### Calculated lattice parameter a, formation energy, minimum direct gap and density of crystals of space group Pmn2_1 that contain oxygen

The following 8 crystals of space group Pmn2_1 that contain oxygen are shown with lattice parameter a, formation energy, minimum direct gap and density. The calculations used LDA and were run in VASP.

| crystal | a (Å) | formation energy (eV/atom) | minimum direct gap (eV) | density (g/cm³) |
|---|---|---|---|---|
| SiPbO4 | 3.007 | -1.966 | 0.4 | 7.9 |
| HfWO5 | 3.812 | -2.986 | 0.7 | 7.6 |
| WSnO5 | 3.779 | -2.127 | 1.0 | 6.6 |
| InHO2 | 3.261 | -1.763 | 2.1 | 6.4 |
| TaNbO5 | 3.811 | -3.113 | 2.6 | 6.2 |
| ZrWO5 | 3.818 | -2.940 | 1.1 | 6.0 |
| TiWO5 | 3.772 | -2.799 | 0.9 | 5.8 |
| SiGeO4 | 2.772 | -2.605 | 3.2 | 5.4 |

The lattice parameter a is largest for ZrWO5 (3.818 Å) and smallest for SiGeO4 (2.772 Å). A larger lattice parameter a goes with a lower formation energy in most cases here.

InHO2 and SiGeO4 go against this. The lattice parameter a of InHO2 is larger, 3.261 Å against 2.772 Å. Yet its formation energy is higher, -1.763 eV/atom against -2.605 eV/atom. ZrWO5 and TaNbO5 likewise do not follow the tendency. With 3.818 Å, the lattice parameter a of ZrWO5 is larger than the 3.811 Å of TaNbO5. Its formation energy of -2.940 eV/atom is nonetheless higher than -3.113 eV/atom. HfWO5 and WSnO5 nearly match in lattice parameter a, at 3.812 Å and 3.779 Å. They differ clearly in formation energy, at -2.986 eV/atom and -2.127 eV/atom. The 4 crystals that contain tungsten have a mean lattice parameter a of 3.795 Å. The rest average 3.213 Å.